The shear modulus, bulk modulus, Debye temperature and density of 15 crystals of space group Pmma appear in the table that follows. They come from calculations with PBEsol, carried out in VASP.

```
crystal    shear modulus (GPa)  bulk modulus (GPa)  elastic Debye temperature (K)  density (g/cm³)
SrCa                      8.43               14.76                            177             2.29
CaPbO2                   19.83               65.21                            220             7.29
GeSn                     26.63               51.30                            238             5.55
MgZn                     19.19               56.77                            273             4.34
Nb3V                     35.71              183.27                            275             8.34
RuW                     102.58              328.32                            345            16.24
PtRe                    148.68              357.69                            357            21.68
ZnCdSnO4                 50.16              146.15                            392             6.64
FeNi2Pt                 101.35              231.00                            410            12.78
VPt                     131.87              267.22                            413            14.83
ScInN2                   58.70              157.21                            450             5.60
HfWO5                    85.09              205.33                            457             8.40
OsRe                    253.36              426.16                            463            22.01
Sr2SiGeO6               140.68              198.85                            734             5.94
VWB4                    190.44              320.16                            739             9.35
```

Crystals with a higher Debye temperature tend, on the whole, to have a higher shear modulus as well. This does not hold for every pair. Although the Debye temperature of HfWO5 (457 K) is higher than that of PtRe (357 K), the shear modulus of HfWO5 is lower: 85.09 GPa against 148.68 GPa. Looking down the Debye temperature column, the values run from 177 K for SrCa up to 739 K for VWB4. Taking the 3 crystals that contain tungsten on their own, we find a mean Debye temperature of 514 K. For the remainder the mean is 367 K.